Band gap, density, mean nearest-neighbour distance and bulk modulus for crystals of space group R3m that contain sulfur

This table collects calculated band gap, density, mean nearest-neighbour distance and bulk modulus for 6 crystals of space group R3m that contain sulfur, obtained with PBE+D3 as implemented in SIESTA 5.4.2.

```
crystal   band gap (eV)  density (g/cm³)  mean nearest-neighbour distance (Å)  bulk modulus (GPa)
Sb2TeSeS          0.478            5.692                                 2.90                38.7
Hg2SeS            0.000            7.662                                 2.59                57.2
Cd2SeS            0.819            5.162                                 2.57                57.0
Mg2SeS            2.777            2.683                                 2.49                53.2
MgHgS2            0.932            4.921                                 2.48                59.1
GaInS2            0.883            4.237                                 2.47                31.2
```

- Of all entries, Sb2TeSeS has the largest mean nearest-neighbour distance (2.90 Å) and GaInS2 the smallest (2.47 Å).
- Where the density is higher, the mean nearest-neighbour distance is in most cases larger too.
- This does not hold for Hg2SeS and Sb2TeSeS. The density of Hg2SeS is higher (7.662 g/cm³ against 5.692 g/cm³), while its mean nearest-neighbour distance is smaller (2.59 Å against 2.90 Å).

Measured band gaps are usually larger than those obtained with PBE+D3.